For 7 crystals of space group Cmmm, the density, volume per atom and formation energy given here were obtained from PBE calculations carried out with GPAW. The mean atomic mass is fixed by the formula of each crystal and is therefore not a calculated quantity.

| crystal | mean atomic mass (u) | density (g/cm³) | volume per atom (Å³) | formation energy (eV/atom) |
|---|---|---|---|---|
| Nb2AlGa5 | 70.18 | 7.3 | 16.0 | -0.32 |
| Si2GeSnO8 | 31.29 | 5.4 | 9.6 | -1.98 |
| ZrHfN | 94.57 | 9.9 | 15.9 | -1.24 |
| TaRe | 183.58 | 18.6 | 16.4 | -0.18 |
| In2Ag9Au | 116.45 | 10.4 | 18.6 | -0.05 |
| TiTa3 | 147.68 | 13.6 | 18.0 | 0.04 |
| La2ScAl3O9 | 36.51 | 5.7 | 10.7 | -3.09 |

Among the entries, In2Ag9Au has the largest volume per atom at 18.6 Å³, while Si2GeSnO8 has the smallest, at 9.6 Å³. The formation energy and the volume per atom tend to rise together: where the formation energy is higher, the volume per atom is mostly larger too. Si2GeSnO8 and La2ScAl3O9 go against this: Si2GeSnO8 has the higher formation energy of the two (-1.98 eV/atom against -3.09 eV/atom), yet its volume per atom is smaller (9.6 Å³ against 10.7 Å³).